Crystals that contain antimony: volume per atom, maximum zone-centre phonon frequency without LO shift and density

Calculations with SevenNet-0 in SevenNet 0.13.0 give the volume per atom, maximum zone-centre phonon frequency without LO shift and density of the 19 crystals that contain antimony shown in the table. Note on the columns: the mean atomic mass is obtained from the formula, not from the calculations.

```
crystal,volume per atom (Å³),"max. phonon at Γ, no LO shift (cm⁻¹)",density (g/cm³),mean atomic mass (u)
NaLiSb2F12 (R-3m),17.239,662.57,3.0,31.3
NbSbS4 (Cmmm),23.896,352.65,4.0,57.2
Mg5CdSb4 (P-42m),29.667,250.40,4.0,72.1
Mg2Sb2O7 (C2/m),14.271,880.08,4.3,36.7
CaSbBr (Fmmm),30.295,168.57,4.4,80.6
TaSbO5 (I4mm),18.851,996.07,4.8,54.7
Al2GaBSb3N (Amm2),21.574,597.92,4.9,64.2
LaSc2SbO6 (R32),13.481,646.57,5.5,44.7
PbSb2Te4 (I-4m2),36.488,100.07,6.2,137.3
ZnSbAsO (P4/nmm),18.044,243.45,6.4,69.5
Sb4TeSO4 (Cmmm),17.803,408.26,6.6,71.1
GaSbN2 (R-3m),12.466,578.51,7.3,54.9
TiCrCo2Sb2 (R3m),17.053,200.89,7.5,76.9
Hf2Sb2O7 (Fd-3m),13.604,764.80,7.9,64.8
TiNi2Sb (P6_3/mmc),14.954,187.64,8.0,71.8
BiSb (R3m),34.094,96.21,8.1,165.4
Y3Ga2Ir2Sb2 (C2/m),21.428,206.54,8.9,114.9
IrSb3 (Im-3),25.920,176.51,8.9,139.4
PtSb2 (Pa-3),23.553,161.40,10.3,146.2
```

The highest maximum zone-centre phonon frequency without LO shift in the table belongs to TaSbO5, with 996.07 cm⁻¹. The lowest belongs to BiSb, with 96.21 cm⁻¹. Crystals with a higher maximum zone-centre phonon frequency without LO shift tend to have a lower mean atomic mass. Compare TaSbO5 and NaLiSb2F12: the maximum zone-centre phonon frequency without LO shift is 996.07 cm⁻¹ for TaSbO5 and 662.57 cm⁻¹ for NaLiSb2F12, so TaSbO5 has the higher maximum zone-centre phonon frequency without LO shift. Its mean atomic mass, however, is higher: 54.7 u against 31.3 u.